## Project table of crystals of two elements with minimum direct gaps

Below are calculated minimum direct gaps for 6 crystals of two elements. The method throughout is PBEsol, and the code is GPAW. Keep in mind that the geometries were taken from an r2SCAN+rVV10 relaxation done beforehand. Keep in mind that the mean atomic mass is fixed by the formula and is not an output of the calculations.

```
crystal           minimum direct gap (eV)  mean atomic mass (u)
CO2 (rutile)                          7.1                    15
CO2 (Pa-3)                            6.9                    15
WS2 (P6_3/mmc)                        1.7                    83
WSe2 (P6_3/mmc)                       1.5                   114
MoTe2 (P6_3/mmc)                      1.0                   117
WTe2 (P6_3/mmc)                       1.0                   146
```

Look at WS2 1.7 eV, WSe2 1.5 eV, WTe2 1.0 eV. One element is swapped for the next one down its group each time, and the minimum direct gap decreases at every step. The mean atomic mass and the minimum direct gap mostly move in opposite directions here, with a few crystals out of step.